Calculated density, net spin moment per atom and volume per atom of 6 crystals that contain selenium. Method PBEsol, program VASP. Mean atomic mass: from the formula, not from the calculations.

| crystal | structure | density (g/cm³) | net moment per atom (μB) | mean atomic mass (u) | volume per atom (Å³) |
|---|---|---|---|---|---|
| Cr3Se4 | C2/m | 6.01 | 1.4 | 67 | 18.61 |
| Li2CoSe2 | P-4m2 | 4.05 | 0.5 | 46 | 18.91 |
| Cr2TeSe | Amm2 | 6.68 | 0.0 | 78 | 19.31 |
| MnGaCu2Se4 | I-4 | 5.53 | 0.5 | 71 | 21.32 |
| MnGaSe2Br | P2/m | 5.10 | 1.0 | 73 | 23.61 |
| Cs2MnSe2 | Ibam | 4.49 | 1.0 | 96 | 35.40 |

Of all entries, Cs2MnSe2 has the largest volume per atom and Cr3Se4 the smallest volume per atom, with 35.40 Å³ and 18.61 Å³. Volume per atom and mean atomic mass tend to rise together in this table. For Li2CoSe2 the volume per atom is larger than for Cr3Se4 (18.91 Å³, 18.61 Å³), but the mean atomic mass is lower (46 u, 67 u). Despite close volume per atom values of 18.61 Å³ and 18.91 Å³, Cr3Se4 and Li2CoSe2 differ clearly in mean atomic mass: 67 u and 46 u.